Density of states near the Fermi level and work function for films that contain silicon

The data set covers 11 films that contain silicon. Their density of states near the Fermi level and work function are computed values, from rev-vdW-DF2 calculations run in CP2K 2026.2. Geometry relaxation was done separately with PBE, and the resulting structures were used as they stood.

```json
[
  {"crystal": "ZnIr2Si2(0001)", "crystal structure": "P-3m1", "film": "5.5 Å", "DOS within 0.2 eV of the Fermi level (states/eV per atom)": 0.3, "work function (eV)": 5.257},
  {"crystal": "PdPtSi2(010)", "crystal structure": "Pmc2_1", "film": "12.1 Å", "DOS within 0.2 eV of the Fermi level (states/eV per atom)": 0.5, "work function (eV)": 5.053},
  {"crystal": "WMoSi4(110)", "crystal structure": "Cmme", "film": "7.9 Å", "DOS within 0.2 eV of the Fermi level (states/eV per atom)": 0.4, "work function (eV)": 4.987},
  {"crystal": "Si5Ge3C2(100)", "crystal structure": "I-4m2", "film": "7.1 Å", "DOS within 0.2 eV of the Fermi level (states/eV per atom)": 0.2, "work function (eV)": 4.758},
  {"crystal": "Pt2SiGe(010)", "crystal structure": "Pmc2_1", "film": "18.3 Å", "DOS within 0.2 eV of the Fermi level (states/eV per atom)": 0.4, "work function (eV)": 4.662},
  {"crystal": "NbWSi4(100)", "crystal structure": "C2/m", "film": "4.0 Å", "DOS within 0.2 eV of the Fermi level (states/eV per atom)": 0.9, "work function (eV)": 4.557},
  {"crystal": "TiNbSi4(110)", "crystal structure": "F222", "film": "6.3 Å", "DOS within 0.2 eV of the Fermi level (states/eV per atom)": 0.6, "work function (eV)": 4.478},
  {"crystal": "VSi2(0001)", "crystal structure": "P6_222", "film": "6.4 Å", "DOS within 0.2 eV of the Fermi level (states/eV per atom)": 1.1, "work function (eV)": 4.460},
  {"crystal": "ZrTiSi2Ge2(110)", "crystal structure": "F222", "film": "4.4 Å", "DOS within 0.2 eV of the Fermi level (states/eV per atom)": 0.5, "work function (eV)": 4.458},
  {"crystal": "LaRuSi3(100)", "crystal structure": "I4mm", "film": "6.4 Å", "DOS within 0.2 eV of the Fermi level (states/eV per atom)": 0.5, "work function (eV)": 4.213},
  {"crystal": "TiCoSi(001)", "crystal structure": "Pnma", "film": "13.8 Å", "DOS within 0.2 eV of the Fermi level (states/eV per atom)": 1.1, "work function (eV)": 3.730}
]
```

- At 5.257 eV, the work function of ZnIr2Si2(0001) is the largest in the table, whereas that of TiCoSi(001), at 3.730 eV, is the smallest.
- Crystals with a higher density of states near the Fermi level generally have a smaller work function, although the pattern is not without exceptions.
- The trend does not hold for NbWSi4(100) and ZrTiSi2Ge2(110). Although NbWSi4(100) has the higher density of states near the Fermi level of the two (0.9 states/eV per atom versus 0.5 states/eV per atom), its work function of 4.557 eV is larger than that of ZrTiSi2Ge2(110) (4.458 eV).